### Calculated lattice parameter a, formation energy, bulk modulus and elastic constant C44 of crystals with the zinc-blende structure

Each of the 12 crystals with the zinc-blende structure in the table was calculated with MACE-MPA-0+D3(BJ) in MACE 0.3.16, and the rows give the resulting lattice parameter a, formation energy, bulk modulus and elastic constant C44.

| crystal | a (Å) | formation energy (eV/atom) | bulk modulus (GPa) | C44 (GPa) |
|---|---|---|---|---|
| SiC | 4.36 | -0.3247 | 222 | 228.5 |
| AlN | 4.38 | -1.5416 | 211 | 172.2 |
| BAs | 4.77 | -0.0470 | 185 | 102.9 |
| ZnO | 4.60 | -1.5708 | 138 | 64.9 |
| AlAs | 5.67 | -0.4263 | 91 | 49.1 |
| GaAs | 5.67 | -0.3194 | 74 | 48.9 |
| InP | 5.92 | -0.1770 | 72 | 39.9 |
| InAs | 6.13 | -0.1824 | 58 | 31.3 |
| InSb | 6.53 | -0.0396 | 45 | 26.3 |
| CdS | 5.87 | -0.6808 | 57 | 22.2 |
| CdSe | 6.14 | -0.5786 | 44 | 17.8 |
| CdTe | 6.55 | -0.3561 | 38 | 17.2 |

In most pairs of crystals, the one with the higher elastic constant C44 also has the higher bulk modulus. The elastic constant C44 of InSb is higher than that of CdS, 26.3 GPa compared with 22.2 GPa, and still its bulk modulus is lower: 45 GPa for InSb, 57 GPa for CdS. Averaged over the 3 crystals that contain cadmium, the bulk modulus is 46 GPa, and over the remaining ones it is 122 GPa.